In this experiment 9 crystals that contain boron were calculated with PET-OMat-S+D3(BJ) in UPET 0.3.1, and their Young's modulus, Poisson's ratio and bulk modulus are set out below. Unlike the other quantities, the mean atomic mass requires no calculation beyond the formula.

| crystal | structure | mean atomic mass (u) | Young's modulus (GPa) | Poisson's ratio | bulk modulus (GPa) |
|---|---|---|---|---|---|
| AlInBN3 | P2_1 | 32.4 | 322.2 | 0.250 | 214.72 |
| InB5N6 | P-62m | 21.1 | 209.9 | 0.267 | 149.99 |
| Al4B3P7 | Cm | 25.5 | 172.0 | 0.242 | 110.99 |
| GaB3PN3 | Pmm2 | 21.9 | 139.2 | 0.284 | 107.55 |
| Al2BAsP2 | I-4m2 | 33.6 | 133.9 | 0.276 | 99.64 |
| InBSbP | R3m | 69.6 | 106.2 | 0.253 | 71.74 |
| GaB3P2N2 | Imm2 | 24.0 | 77.0 | 0.272 | 56.25 |
| YScB2S6 | R-3 | 34.8 | 74.6 | 0.333 | 74.44 |
| In4BSb3As2 | Cm | 98.5 | 65.3 | 0.297 | 53.69 |

YScB2S6 shows the highest Poisson's ratio in the table (0.333), Al4B3P7 the lowest (0.242). On the whole, the Poisson's ratio is lower where the Young's modulus is higher. An exception is GaB3PN3: its Young's modulus is higher than that of InBSbP (139.2 GPa against 106.2 GPa), yet its Poisson's ratio is higher (0.284 against 0.253). Averaged over the 3 crystals that contain aluminium, the Poisson's ratio is 0.256, against 0.284 for the others.